This table collects 9 single layers together with their density of states near the Fermi level and maximum atomic spin moment. The values come from calculations with PW91, run in FLEUR MaX-R8.1. Keep in mind that the structures were first relaxed with PBE, and only then were the values calculated with another method.

| crystal | DOS within 0.2 eV of the Fermi level (states/eV per atom) | max. spin moment of an atom (μB) |
|---|---|---|
| CrTe2 | 0.600 | 2.7 |
| ReW2SeS5 | 0.476 | 0.3 |
| CoCuTeSe | 0.857 | 1.8 |
| MnGa2S4 | 0.286 | 3.9 |
| HfVSe2S2 | 0.436 | 1.1 |
| ZrVSe4 | 0.501 | 1.2 |
| CoNiTeSe | 0.941 | 1.2 |
| VSnSe4 | 0.499 | 1.0 |
| NbVS4 | 0.486 | 1.0 |

In this table, the density of states near the Fermi level and the maximum atomic spin moment are not related in any clear way. The maximum atomic spin moment runs from 0.3 μB for ReW2SeS5 up to 3.9 μB for MnGa2S4. The 6 crystals that contain selenium have a mean maximum atomic spin moment of 1.1 μB. For the others, the mean is 2.5 μB.